Calculations with r2SCAN in the unnamed code provide the distance to the site's neighbours, change in volume per atom and gap between filled and empty levels of the 9 point defects in crystals that contain lutetium gathered in the table below.

| crystal | crystal structure | defect | mean distance to neighbours (Å) | change in volume (%) | gap between filled and empty levels (eV) |
|---|---|---|---|---|---|
| LuTlSe2 | R-3m | 25% P | 2.7879 | -5.0 | 0.000 |
| LaLuF6 | P2/m | Hf-doped, cell of 32 atoms | 2.2168 | -3.6 | 0.500 |
| NaLuS2 | R-3m | Cd-doped, cell of 28 atoms | 2.8479 | -0.3 | 0.000 |
| RbLuSO | R3m | Cl-doped, cell of 28 atoms | 2.7605 | -0.3 | 0.000 |
| SrLu2O4 | Cmcm | In-doped, cell of 28 atoms | 2.6120 | 0.1 | 0.461 |
| La2Lu2Y2O9 | P3m1 | N-doped, cell of 45 atoms | 2.2936 | 0.2 | 0.000 |
| LuYTa2O8 | C2 | 12.5% N | 2.0040 | 1.6 | 1.123 |
| LuScSi2O7 | C2 | Sb-doped, cell of 44 atoms | 2.0196 | 2.5 | 0.875 |
| LuVO4 | I4_1/a | 3.12% Se | 2.2204 | 3.3 | 1.464 |

Among the 6 crystals that contain oxygen, the gap between filled and empty levels is 0.654 eV on average, while the remaining crystals give a mean of 0.167 eV. Comparing the gap between filled and empty levels with the distance to the site's neighbours, one finds that a larger gap between filled and empty levels goes with a smaller distance to the site's neighbours in most of the table. The tendency does not hold everywhere. Compared with Sb-doped LuScSi2O7, LuVO4 with 3.12% Se has the larger gap between filled and empty levels (1.464 eV against 0.875 eV) but a distance to the site's neighbours that is larger, 2.2204 Å against 2.0196 Å.